All values of density of states near the Fermi level, formation energy and density in the table refer to 9 crystals that contain germanium and were computed with VASP 6.6.1 at the r2SCAN level.

| crystal | DOS within 0.2 eV of the Fermi level (states/eV per atom) | formation energy (eV/atom) | density (g/cm³) |
|---|---|---|---|
| Pt6Si2Ge (Fmmm) | 0.25 | −0.652 | 15.12 |
| NiPt3Si3Ge (Pm) | 0.25 | −0.582 | 11.33 |
| PdPtSiGe (Pmn2_1) | 0.24 | −0.546 | 10.67 |
| Th3Ge2 (P4/mbm) | 0.83 | −0.763 | 10.50 |
| LiNi3Cu3Ge (Amm2) | 0.46 | −0.070 | 8.21 |
| Zr6NiGe2 (P-62m) | 1.03 | −0.613 | 7.04 |
| GeSn (Amm2) | 0.36 | 0.281 | 6.85 |
| TiGe2 (Fddd) | 0.33 | −0.401 | 6.76 |
| Si4Ge4SnC (Cm) | 0.07 | 0.203 | 4.47 |

Among the crystals in the table, GeSn has the highest formation energy (0.281 eV/atom), whereas Th3Ge2 has the lowest (−0.763 eV/atom). In general, a higher formation energy goes along with a lower density in this set. This trend does not hold for every pair, however. Of NiPt3Si3Ge and Th3Ge2, NiPt3Si3Ge has the higher formation energy (−0.582 eV/atom against −0.763 eV/atom), yet its density (11.33 g/cm³) is higher than that of Th3Ge2 (10.50 g/cm³). A mean formation energy of −0.593 eV/atom is found for the 3 crystals that contain platinum, against −0.227 eV/atom for the remaining crystals.